The table below covers 7 crystals that contain calcium. For each one it gives the maximum atomic spin moment and mean nearest-neighbour distance as I computed them with PBE in VASP 6.6.1.

<table>
<tr><th>crystal</th><th>max. spin moment of an atom (μB)</th><th>mean nearest-neighbour distance (Å)</th></tr>
<tr><td>CaMgFe4O8 (R3m)</td><td>3.483</td><td>1.97</td></tr>
<tr><td>CaCu3Ru4O12 (Im-3)</td><td>0.709</td><td>1.99</td></tr>
<tr><td>Ca2NbFeO6 (P4/mmm)</td><td>2.801</td><td>2.08</td></tr>
<tr><td>SrCaIrO4 (I4mm)</td><td>0.375</td><td>2.10</td></tr>
<tr><td>CaCoSO (Cmcm)</td><td>2.125</td><td>2.17</td></tr>
<tr><td>Ca2Mn2N (P4/mmm)</td><td>3.879</td><td>2.39</td></tr>
<tr><td>SrCaCrBiSe6 (F-43m)</td><td>2.564</td><td>2.73</td></tr>
</table>

I can't see any clear relation between the maximum atomic spin moment and the mean nearest-neighbour distance in this table. The mean nearest-neighbour distance ranges from 1.97 Å for CaMgFe4O8 up to 2.73 Å for SrCaCrBiSe6.